For 8 vanadium-doped crystals that contain tungsten, the table gives substitution energy and change in volume per atom as calculated with PBE in the unnamed plane-wave code.

| crystal | crystal structure | defect | substitution energy (eV) | change in volume (%) |
|---|---|---|---|---|
| Ti3WO8 | Cmmm | V-doped, cell of 24 atoms | 1.601 | −0.4 |
| WMoO6 | P4mm | V-doped, cell of 32 atoms | 0.666 | −0.2 |
| Nb2W | P-3m1 | V-doped, +1% biaxial strain in the (0001) plane, cell of 27 atoms | 0.358 | −0.3 |
| TiW7 | P2/m | V-doped, cell of 32 atoms | 0.044 | −0.5 |
| HfW2 | cubic Laves | V-doped, cell of 24 atoms | 0.019 | −0.7 |
| W3Mo5N8 | Cm | V-doped, cell of 32 atoms | −1.728 | −0.9 |
| W2MoN3 | Cm | V-doped, cell of 36 atoms | −2.027 | −0.8 |
| Hf2Nb3WN6 | P3m1 | V-doped, cell of 48 atoms | −2.190 | −0.6 |

With 1.601 eV, V-doped Ti3WO8 has the highest substitution energy in the table, while V-doped Hf2Nb3WN6 has the lowest, −2.190 eV. In most cases, the change in volume per atom is larger where the substitution energy is higher. V-doped W3Mo5N8 runs against this: its substitution energy is higher than that of V-doped Hf2Nb3WN6 (−1.728 eV against −2.190 eV), yet its change in volume per atom, −0.9 %, is smaller than the −0.6 % of V-doped Hf2Nb3WN6. Taking the 3 crystals that contain nitrogen as one group, their mean substitution energy is −1.982 eV, against 0.538 eV for the rest.

Defect energies are given for neutral defects, with atoms exchanged with the pure elements.